Below are calculated values of the densities of states near the Fermi level for 14 crystals that contain tantalum. The method throughout was TPSS, run in VASP 6.6.1. The geometries used here come from an earlier relaxation with r2SCAN. The mean atomic mass is not a calculated result. It follows directly from the formula. A caution: some of these crystals exist only on paper, and calculations like these cannot show whether they can be made.

<table>
<tr><th>crystal</th><th>structure</th><th>mean atomic mass (u)</th><th>DOS within 0.2 eV of the Fermi level (states/eV per atom)</th></tr>
<tr><td>ZrTa2WSi4</td><td>Pmm2</td><td>93.66</td><td>0.408</td></tr>
<tr><td>TaNbAs2</td><td>R-3m</td><td>105.92</td><td>0.861</td></tr>
<tr><td>LuYZrTa</td><td>Pmm2</td><td>134.01</td><td>1.050</td></tr>
<tr><td>TaRu</td><td>R-3m</td><td>141.01</td><td>1.072</td></tr>
<tr><td>Ta2SiGe</td><td>Pmmm</td><td>115.65</td><td>0.424</td></tr>
<tr><td>TaNbRu6</td><td>P4/mmm</td><td>110.03</td><td>1.148</td></tr>
<tr><td>Ba2TaFeO6</td><td>P4/mmm</td><td>60.74</td><td>0.230</td></tr>
<tr><td>TaNb2Ru2W</td><td>P4mm</td><td>125.46</td><td>0.827</td></tr>
<tr><td>Ca2TaFeO6</td><td>P4/mmm</td><td>41.29</td><td>0.278</td></tr>
<tr><td>TaNbW2C2N2</td><td>Pmm2</td><td>86.70</td><td>0.131</td></tr>
<tr><td>TaNbCN</td><td>Pmm2</td><td>74.97</td><td>0.549</td></tr>
<tr><td>TiTa2WSi4</td><td>Pmm2</td><td>88.24</td><td>0.432</td></tr>
<tr><td>Sr2TaFeO6</td><td>P4/mmm</td><td>50.80</td><td>0.248</td></tr>
<tr><td>TaVC</td><td>P3m1</td><td>81.30</td><td>0.363</td></tr>
</table>

Density of states near the Fermi level and mean atomic mass broadly go together here: a higher density of states near the Fermi level usually comes with a higher mean atomic mass. Compare Ca2TaFeO6 and TaNbW2C2N2. Although Ca2TaFeO6 has the higher density of states near the Fermi level (0.278 states/eV per atom, with 0.131 states/eV per atom for TaNbW2C2N2), its mean atomic mass is lower, at 41.29 u against 86.70 u. With just one element replaced by the next in its group, the density of states near the Fermi level goes down step by step: Ca2TaFeO6 0.278 states/eV per atom, Sr2TaFeO6 0.248 states/eV per atom, Ba2TaFeO6 0.230 states/eV per atom.